Below are 10 films that contain nitrogen. Their minimum direct gap, ionisation energy and electron affinity were computed at the LDA level with CP2K 2026.2. The geometries used here come from an earlier relaxation with PBEsol.

\begin{tabular}{lrrrrr}
\hline
crystal & crystal structure & film & minimum direct gap (eV) & ionisation energy (eV) & electron affinity (eV) \\
\hline
YAl2N3(110) & Cmc2\_1 & 5.0 Å & 1.78 & 3.76 & 1.987 \\
ScAlN2(11-20) & R-3m & 9.1 Å & 1.25 & 4.04 & 3.241 \\
Y2Sc2InN5(010) & Immm & 7.0 Å & 0.73 & 4.05 & 3.449 \\
Ga2AsN(11-20) & P3m1 & 9.0 Å & 0.20 & 4.81 & 4.614 \\
AlInSbN(11-20) & P3m1 & 3.9 Å & 1.46 & 5.29 & 3.828 \\
MgGeN2(11-20) & R3m & 6.4 Å & 0.97 & 5.32 & 4.354 \\
In6PN5(10-10) & P31m & 5.5 Å & 0.75 & 5.47 & 4.770 \\
Ga2BN3(10-10) & – & 8 Å, B at the surface & 2.15 & 6.37 & 4.222 \\
SiGeN2O(001) & P2\_1 & 4.8 Å & 2.85 & 6.88 & 4.329 \\
GaPN2O(010) & Cm & 17.6 Å & 3.07 & 7.52 & 4.684 \\
\hline
\end{tabular}

- For GaPN2O(010) the ionisation energy is 7.52 eV, the highest value in the table. For YAl2N3(110) it is 3.76 eV, the lowest value.
- A tendency appears when we sort by the electron affinity. As the electron affinity becomes larger, the ionisation energy mostly becomes higher.
- An exception to the trend: Ga2AsN(11-20) has a larger electron affinity than Ga2BN3(10-10) (4.614 eV against 4.222 eV), but a lower ionisation energy (4.81 eV against 6.37 eV).
- We find the same kind of exception for In6PN5(10-10) and SiGeN2O(001). Here In6PN5(10-10) has the larger electron affinity, 4.770 eV compared with 4.329 eV. Its ionisation energy should then follow the tendency. Instead, the ionisation energy of In6PN5(10-10) is lower, at 5.47 eV compared with 6.88 eV for SiGeN2O(001).
- Two crystals can match in the electron affinity and still differ in the ionisation energy. For In6PN5(10-10) and GaPN2O(010) the electron affinities are 4.770 eV and 4.684 eV. The ionisation energies are 5.47 eV and 7.52 eV.
- Some crystals here contain aluminium, namely 3 of them. Their ionisation energy averages 4.36 eV. The rest average 5.77 eV.